For 7 point defects in crystals that contain magnesium, the maximum atomic spin moment and gap between filled and empty levels were calculated with PBEsol0 using VASP. The results are collected in the following table. The geometries were taken from an earlier relaxation carried out with PBE.

| crystal | crystal structure | defect | max. spin moment of an atom (μB) | gap between filled and empty levels (eV) |
|---|---|---|---|---|
| La3Mg3Ga2Tl | P3 | Ga vacancy (next to 3 La and 6 Mg), cell of 26 atoms | 0.137 | 0.98 |
| MgCd2S3 | I-4m2 | Sb-doped, cell of 30 atoms | 0.268 | 1.41 |
| SrMg2N2 | P-3m1 | C-doped, cell of 30 atoms | 0.338 | 0.00 |
| MgZnO2 | R3m | P-doped, +3% biaxial strain in the (0001) plane, cell of 28 atoms | 0.347 | 0.00 |
| LiMgVO4 | Cmcm | P-doped, cell of 28 atoms | 0.386 | 0.00 |
| MgZn3O4 | P3m1 | N-doped, cell of 32 atoms | 0.453 | 0.00 |
| Mg3ZnO4 | P4/mmm | Cu-doped, cell of 32 atoms | 0.721 | 3.51 |

Sorting the crystals by maximum atomic spin moment does not bring out any consistent trend in the gap between filled and empty levels. No crystal in the table exceeds the maximum atomic spin moment of Cu-doped Mg3ZnO4, which is 0.721 μB, and none falls below that of the Ga vacancy in La3Mg3Ga2Tl, which is 0.137 μB.